Results for crystals that contain gold: density and mean nearest-neighbour distance

This table holds the calculated density and mean nearest-neighbour distance of 10 crystals that contain gold. The calculations were done in VASP 6.6.1 at the r2SCAN level. The mean atomic mass in the table is not a calculated result. It follows directly from the formula.

| crystal | structure | density (g/cm³) | mean atomic mass (u) | mean nearest-neighbour distance (Å) |
|---|---|---|---|---|
| AuPt3 | Cmmm | 20.5 | 195.6 | 2.81 |
| AgAuPb3 | C2 | 11.7 | 185.3 | 2.93 |
| AuI | zinc blende | 8.0 | 161.9 | 2.79 |
| MgZnAu6 | P4/mmm | 15.5 | 158.9 | 2.87 |
| TlAuPd2 | P4/mmm | 14.6 | 153.5 | 2.84 |
| Y2MgAu2Sn | P3m1 | 8.4 | 119.1 | 2.85 |
| Cu2AuSn3 | Cm | 9.3 | 113.4 | 2.62 |
| Cu5AuSn2 | Amm2 | 10.4 | 94.0 | 2.64 |
| InAuS2 | R-3m | 6.5 | 94.0 | 2.37 |
| Al5Cu4Au | Cm | 6.7 | 58.6 | 2.46 |

AgAuPb3 has the largest mean nearest-neighbour distance of all entries (2.93 Å), while InAuS2 has the smallest (2.37 Å). On the whole, a larger mean nearest-neighbour distance tends to come with a higher mean atomic mass. An exception: MgZnAu6 has a mean nearest-neighbour distance of 2.87 Å and AuPt3 one of 2.81 Å, so the mean nearest-neighbour distance of MgZnAu6 is larger. Even so, the mean atomic mass of MgZnAu6 (158.9 u) is lower than that of AuPt3 (195.6 u).